**Computed mean nearest-neighbour distance and Young's modulus of crystals that contain germanium**

This table holds calculated mean nearest-neighbour distance and Young's modulus for 9 crystals that contain germanium. The calculations used MACE-MPA-0+D3(BJ) and were run in MACE 0.3.16.

<table>
<tr><th>crystal</th><th>structure</th><th>mean nearest-neighbour distance (Å)</th><th>Young's modulus (GPa)</th></tr>
<tr><td>GeS2</td><td>P4_2/nmc</td><td>2.2510</td><td>24.4</td></tr>
<tr><td>Na2GeS3</td><td>Cmc2_1</td><td>2.3878</td><td>30.9</td></tr>
<tr><td>La2GeCl2</td><td>R-3m</td><td>2.9639</td><td>35.4</td></tr>
<tr><td>Ge2SnS6</td><td>C2</td><td>2.2611</td><td>37.6</td></tr>
<tr><td>Cr2SiGeTe6</td><td>R3</td><td>2.5560</td><td>44.2</td></tr>
<tr><td>In2GeSnO7</td><td>Cm</td><td>1.9000</td><td>109.2</td></tr>
<tr><td>PbGeO3</td><td>Cmcm</td><td>2.0589</td><td>153.7</td></tr>
<tr><td>Cd2GeSnO6</td><td>R3</td><td>1.9925</td><td>200.0</td></tr>
<tr><td>LaTaSiGeO8</td><td>I-4m2</td><td>1.7940</td><td>212.1</td></tr>
</table>

Of the crystals in the table, LaTaSiGeO8 has the highest Young's modulus, at 212.1 GPa, and GeS2 has the lowest Young's modulus, at 24.4 GPa. The mean nearest-neighbour distance and the Young's modulus tend to move in opposite directions in this set. Against this trend, Cr2SiGeTe6 has a Young's modulus of 44.2 GPa, which is higher than the 24.4 GPa of GeS2, although its mean nearest-neighbour distance of 2.5560 Å is larger than the 2.2510 Å of GeS2. I split the table into the 4 crystals that contain oxygen and the others. The mean Young's modulus is 168.8 GPa in the first group and 34.5 GPa in the second.

I note that some of these crystals exist only on paper, and the calculations do not tell whether they can be made.